The table lists 9 molybdenum-doped crystals together with their distance to the site's neighbours and substitution energy, calculated with MACE-MPA-0 in MACE 0.3.16.

| crystal | crystal structure | defect | mean distance to neighbours (Å) | substitution energy (eV) |
|---|---|---|---|---|
| Re | hcp | Mo-doped, cell of 36 atoms | 2.800 | 0.5 |
| TiS | WC type | Mo-doped, cell of 36 atoms | 2.499 | 2.1 |
| Cu3PSe4 | I-42m | Mo-doped, cell of 40 atoms | 2.398 | −0.2 |
| VB2 | P6/mmm | Mo-doped, cell of 24 atoms | 2.338 | 1.3 |
| ZrHf2CN2 | P3m1 | Mo-doped, cell of 24 atoms | 2.294 | 2.4 |
| HfN | rock salt | Mo-doped, cell of 32 atoms | 2.292 | 2.8 |
| ZrHf3C4 | R-3m | Mo-doped, cell of 32 atoms | 2.282 | 2.3 |
| Ta3NbN4 | Pmm2 | Mo-doped, cell of 32 atoms | 2.245 | 1.6 |
| SiC | P6_3mc | Mo-doped, cell of 48 atoms | 2.005 | 3.3 |

The distance to the site's neighbours and the substitution energy tend to move in opposite directions across the table. The tendency does not hold for Mo-doped ZrHf2CN2 and Mo-doped Ta3NbN4. With a distance to the site's neighbours of 2.294 Å, Mo-doped ZrHf2CN2 exceeds Mo-doped Ta3NbN4 (2.245 Å), but the substitution energy of Mo-doped ZrHf2CN2, 2.4 eV, is higher than that of Mo-doped Ta3NbN4, 1.6 eV. The tendency is also violated by Mo-doped TiS relative to Mo-doped VB2. With 2.499 Å, the distance to the site's neighbours of Mo-doped TiS is larger than the 2.338 Å of Mo-doped VB2, whereas the substitution energy of Mo-doped TiS is higher, at 2.1 eV against 1.3 eV. The 3 crystals that contain carbon have a mean distance to the site's neighbours of 2.194 Å. For the remaining crystals the mean is 2.429 Å. The distance to the site's neighbours ranges from 2.005 Å for Mo-doped SiC to 2.800 Å for Mo-doped Re.

The defect energies are for neutral defects, with atoms exchanged with the pure elements.